# Table of mean nearest-neighbour distances for crystals of three elements

The table lists the mean nearest-neighbour distances of 10 crystals of three elements, as calculated with PBE+D3(BJ) in SIESTA. No calculation is involved in the mean atomic mass, which is fixed by the formula.

\begin{tabular}{lrr}
\hline
crystal & mean atomic mass (u) & mean nearest-neighbour distance (Å) \\
\hline
Si2GeO6 (C222) & 25.0 & 1.6453 \\
Mg3P2O8 (P2\_1/c) & 20.2 & 1.6649 \\
GaAlN2 (P3m1) & 31.2 & 1.9139 \\
ZnCdO2 (P-4m2) & 52.4 & 2.0518 \\
MgSnO2 (P2\_1/m) & 43.8 & 2.0617 \\
Zn4S3O (P3m1) & 46.7 & 2.2065 \\
Cs2CdF4 (I4/mmm) & 64.9 & 2.4467 \\
GeSeS (P3m1) & 61.2 & 2.5102 \\
In2AsP (R3m) & 83.9 & 2.5928 \\
MgCdTe2 (P-4m2) & 98.0 & 2.8037 \\
\hline
\end{tabular}

Of the listed crystals, MgCdTe2 has the largest mean nearest-neighbour distance, at 2.8037 Å, and Si2GeO6 the smallest, at 1.6453 Å. Where the mean atomic mass is higher, the mean nearest-neighbour distance is usually larger too. An exception is seen for Si2GeO6 and Mg3P2O8: Si2GeO6 has the higher mean atomic mass of the two (25.0 u against 20.2 u), yet its mean nearest-neighbour distance is smaller (1.6453 Å against 1.6649 Å).